### The density of states near the Fermi level and lattice parameter c of crystals of space group Pmn2_1

For 10 crystals of space group Pmn2_1, the density of states near the Fermi level and lattice parameter c were calculated with LDA using VASP, and the results are collected in the table below.

| crystal | DOS within 0.2 eV of the Fermi level (states/eV per atom) | c (Å) |
|---|---|---|
| TaWCN | 0.100 | 5.04 |
| Pd2SiGe | 0.234 | 6.11 |
| NiPtSiGe | 0.262 | 5.81 |
| ZrPtSi2 | 0.273 | 5.27 |
| InPd2As | 0.277 | 6.21 |
| InPt2As | 0.289 | 6.06 |
| InNi2As | 0.319 | 5.76 |
| InAu2As | 0.354 | 6.02 |
| Lu2SiGe | 0.404 | 5.49 |
| AlNi2Bi | 0.532 | 5.08 |

The lattice parameter c does not appear to follow the density of states near the Fermi level in any consistent way across this set of crystals.